Crystals of space group Pnma that contain silicon: calculated formation energy and density

In what follows, 18 crystals of space group Pnma that contain silicon are compared by their formation energy and density, all calculated with PET-OMat-S in UPET 0.3.1.

```
crystal	formation energy (eV/atom)	density (g/cm³)
LaSi	-0.75	5.4
CaMgSi	-0.43	2.2
CoWSi	-0.41	11.9
TiPtSi	-1.00	10.0
PdSi	-0.53	7.4
HfTaSi	-0.68	12.1
MnIrSi	-0.55	10.9
CoNiSi	-0.49	7.5
HfSi	-0.81	10.0
HfPtSi	-1.10	13.7
TiRuSi	-0.81	6.7
Ru2Si	-0.38	9.6
TiNiSi	-0.82	5.7
TiCoSi	-0.82	5.7
CoMoSi	-0.50	8.0
HfMoSi	-0.70	10.1
ZrPtSi	-1.17	10.5
TaIrSi	-0.81	14.9
```

At the top of the range in density stands TaIrSi with 14.9 g/cm³, while CaMgSi, with 2.2 g/cm³, sits at the bottom. Across these crystals, the formation energy does not follow the density in any evident way. Going down the group in the series TiPtSi 10.0 g/cm³, ZrPtSi 10.5 g/cm³, HfPtSi 13.7 g/cm³, the density increases throughout.